# Calculated band gap, bulk modulus and shear modulus for crystals of space group Cmm2 that contain silicon

For 10 crystals of space group Cmm2 that contain silicon, we calculated the band gap, bulk modulus and shear modulus with PBEsol in VASP, and the results are listed in the table.

| crystal | band gap (eV) | bulk modulus (GPa) | shear modulus (GPa) |
|---|---|---|---|
| Si5Sn2Pb | 0.0 | 64 | 33.7 |
| Si5Sn2C | 0.0 | 87 | 43.6 |
| SiGePb2O8 | 0.0 | 178 | 77.5 |
| TaNbW2Si8 | 0.0 | 210 | 171.9 |
| TaWMo2Si8 | 0.0 | 215 | 166.2 |
| HfSiSn2O8 | 2.0 | 221 | 110.9 |
| HfSiGeSnO8 | 2.1 | 234 | 120.7 |
| Hf2SiGeO8 | 2.7 | 234 | 126.5 |
| Si2GeSnO8 | 2.4 | 246 | 146.4 |
| HfSi2GeO8 | 2.6 | 253 | 147.9 |

You will see that bulk modulus and band gap tend to rise together: where the bulk modulus is higher, the band gap is mostly larger as well. A counterexample is Si2GeSnO8, which has a higher bulk modulus than Hf2SiGeO8 (246 GPa against 234 GPa) and still a band gap that is smaller (2.4 eV against 2.7 eV). The 6 crystals that contain oxygen have a mean band gap of 2.0 eV. For the others the mean is 0.0 eV. With PBEsol, calculated band gaps usually come out smaller than measured ones.